For 7 point defects in crystals that contain tellurium, r2SCAN calculations in GPAW yield the distance to the site's neighbours and maximum gap near the Fermi level shown in the table.

```
crystal      crystal structure                             defect  mean distance to neighbours (Å)  max. gap near the Fermi level (eV)
Ga2TeSe                      –                    5.56% Cd, sheet                           2.7466                                 1.6
ZnCdHgTe3                 P3m1         Al-doped, cell of 24 atoms                           2.6641                                 0.6
CdPbTeS                    R3m         Bi-doped, cell of 28 atoms                           3.0528                                 0.5
GaSb3Te2Se4                  –  Br-doped, sheet, cell of 20 atoms                           3.1133                                 0.7
Zn6Te5Se                  P31m                           16.7% In                           2.9061                                 1.1
WTe2                         –                    12.5% Sb, sheet                           2.7645                                 0.5
Cd2TeSe                    R3m                              25% P                           2.5179                                 0.7
```

Similar distances to the site's neighbours, 2.7466 Å for Ga2TeSe with 5.56% Cd and 2.7645 Å for WTe2 with 12.5% Sb, go with distinct maximum gaps near the Fermi level, 1.6 eV and 0.5 eV. We see no clear trend linking the distance to the site's neighbours to the maximum gap near the Fermi level in these data. Averaged over the 4 crystals that contain selenium, the maximum gap near the Fermi level is 1.0 eV. The other crystals average 0.5 eV.